Here are 14 crystals that contain bromine, each with its band gap and density. The numbers come from calculations with AM05, run in VASP 6.6.1.

```
crystal            band gap (eV)  density (g/cm³)
NaBr (rock salt)            4.14             3.16
NaBr (P6_3/mmc)             4.10             2.59
Sr2H2BrCl (P4mm)            3.83             3.95
NaBr (NiAs type)            3.59             3.08
KBaI2Br (P4/mmm)            3.42             3.03
NaBr (CsCl type)            3.01             3.37
Cs4Sn4Br5Cl7 (Pm)           2.56             3.85
CsSnBr3 (Pnma)              2.32             4.27
TlBr (rock salt)            2.17             6.38
InBr (Cmcm)                 0.92             5.11
SrPbPBr (Pmm2)              0.16             4.04
KCdI2Br (P4/mmm)            0.00             4.18
CaPbPBr (Pmm2)              0.00             3.85
LuBr2 (fluorite)            0.00             7.03
```

There is a clear tendency here. The band gap is usually smaller when the density is higher. The tendency does not hold for CsSnBr3 and CaPbPBr. Of the two, CsSnBr3 has the higher density, at 4.27 g/cm³ compared with 3.85 g/cm³. But its band gap of 2.32 eV is larger than the 0.00 eV of CaPbPBr. Sr2H2BrCl and NaBr (CsCl type) likewise do not fit. The density of Sr2H2BrCl (3.95 g/cm³) is higher than that of NaBr (CsCl type) (3.37 g/cm³). The band gap of Sr2H2BrCl (3.83 eV) is nevertheless larger than that of NaBr (CsCl type) (3.01 eV). The 4 crystals that contain sodium have a mean band gap of 3.71 eV. The others average 1.54 eV.